### Net spin moment per atom and work function across films with (110) faces

We calculate the net spin moment per atom and work function of 13 films with (110) faces with r2SCAN in the unnamed plane-wave code and collect the values in the table below. The calculations start from structures already relaxed with PBEsol.

| crystal | crystal structure | film | net moment per atom (μB) | work function (eV) |
|---|---|---|---|---|
| NiCuO4(110) | Imma | 4.0 Å | 0.167 | 6.8 |
| NiAuPd2(110) | – | 8 Å, Au at the surface | 0.375 | 5.2 |
| Ni6AuPd(110) | – | 8 Å, Au at the surface | 0.628 | 5.0 |
| CoCu2(110) | I4/mmm | 3.5 Å | 0.631 | 4.7 |
| NiPd(110) | P4/mmm | 5.7 Å | 0.652 | 4.9 |
| TiAu(110) | Pmma | 3.6 Å | 0.758 | 4.0 |
| CoNiPd2(110) | Pmm2 | 6.4 Å | 0.926 | 4.9 |
| LiMnPd2(110) | Heusler | 8.5 Å | 1.188 | 4.0 |
| Fe2CoNi2(110) | I4/mmm | 7.0 Å | 1.816 | 4.6 |
| Fe3Sn(110) | Fm-3m | 8.4 Å | 1.987 | 4.6 |
| MnFeNiPt(110) | P4mm | 11.4 Å | 2.046 | 4.6 |
| FeCo(110) | CsCl type | 4.0 Å | 2.352 | 4.7 |
| EuO(110) | rock salt | 5.3 Å | 3.500 | 2.3 |

- Crystals with a larger net spin moment per atom mostly have a smaller work function.
- FeCo(110) and TiAu(110) go against this tendency: FeCo(110) has the larger net spin moment per atom (2.352 μB against 0.758 μB), yet its work function is larger (4.7 eV against 4.0 eV).
- EuO(110) has the largest net spin moment per atom in the table, 3.500 μB, and NiCuO4(110) the smallest, 0.167 μB.
- Averaged over the 4 crystals that contain iron, the net spin moment per atom is 2.050 μB. The remaining crystals average 0.981 μB.